### Comparison of transverse speed of sound, Poisson's ratio and longitudinal speed of sound across crystals of space group P6_3/mmc

The table below lists the transverse speed of sound, Poisson's ratio and longitudinal speed of sound of 9 crystals of space group P6_3/mmc, as calculated with MACE-MPA-0 in MACE.

```
crystal,transverse speed of sound (km/s),Poisson's ratio,longitudinal speed of sound (km/s)
AlCuO2,3.9,0.3082,7.35
BaAl2P2,3.4,0.2473,5.91
Al,3.0,0.3589,6.46
MgHfSi,2.9,0.2619,5.12
Nb2RuC,2.8,0.3596,5.97
LuAl3,2.3,0.3178,4.53
ScAuSn,2.1,0.3123,4.00
GdZnTl,2.0,0.2200,3.27
EuPdSb,1.6,0.3432,3.28
```

On the whole, a higher transverse speed of sound is accompanied by a higher longitudinal speed of sound, though some exceptions occur. If BaAl2P2 is compared with Al, the tendency is seen to be reversed. The transverse speed of sound of BaAl2P2 (3.4 km/s) is higher than that of Al (3.0 km/s), whereas its longitudinal speed of sound (5.91 km/s) is lower than that of Al (6.46 km/s). The 4 crystals that contain aluminium have a mean transverse speed of sound of 3.1 km/s, whereas the mean for the others is 2.3 km/s.